**Table of density of states near the Fermi level and defect formation energy for point defects in crystals that contain titanium**

For 12 point defects in crystals that contain titanium, the density of states near the Fermi level and defect formation energy were calculated at the LDA level using CP2K. The results are collected in the following table.

| crystal | crystal structure | defect | DOS within 0.4 eV of the Fermi level (states/eV per atom) | defect formation energy (eV) |
|---|---|---|---|---|
| Ti2CN | R-3m | C-on-N antisite, +1.5% biaxial strain in the (0001) plane, cell of 28 atoms | 0.29 | 2.58 |
| ZrTiN2 | R-3m | Ti vacancy, cell of 27 atoms | 0.27 | 3.89 |
| TiSb2 | I4/mcm | Sb vacancy, cell of 23 atoms | 0.59 | 1.83 |
| TiSe2 | CdI2 type | Se interstitial, cell of 28 atoms | 0.41 | 4.39 |
| TiVS4 | P-3m1 | Ti vacancy, −2.4% biaxial strain in the (0001) plane, cell of 23 atoms | 0.62 | 7.09 |
| YTi2Ga4 | I4/mmm | H interstitial, cell of 29 atoms | 0.69 | -0.61 |
| Ti4VCrC4 | C2/m | Cr-on-Ti antisite (site 1 of 2), cell of 30 atoms | 0.56 | 1.10 |
| TiAl4Cu | I-4m2 | Cu vacancy, cell of 23 atoms | 0.41 | 1.13 |
| ZrTiN | Pmn2_1 | N vacancy, cell of 23 atoms | 0.66 | 5.27 |
| TiSnTe4 | P2/m | Ti-on-Sn antisite, cell of 24 atoms | 0.55 | -1.66 |
| TiSeS | P3m1 | Se interstitial, cell of 28 atoms | 0.40 | 2.58 |
| Ti5CN4 | C2/m | N vacancy (site 1 of 2), cell of 29 atoms | 0.35 | 3.45 |

The defect formation energy and the density of states near the Fermi level show no clear relation in this table.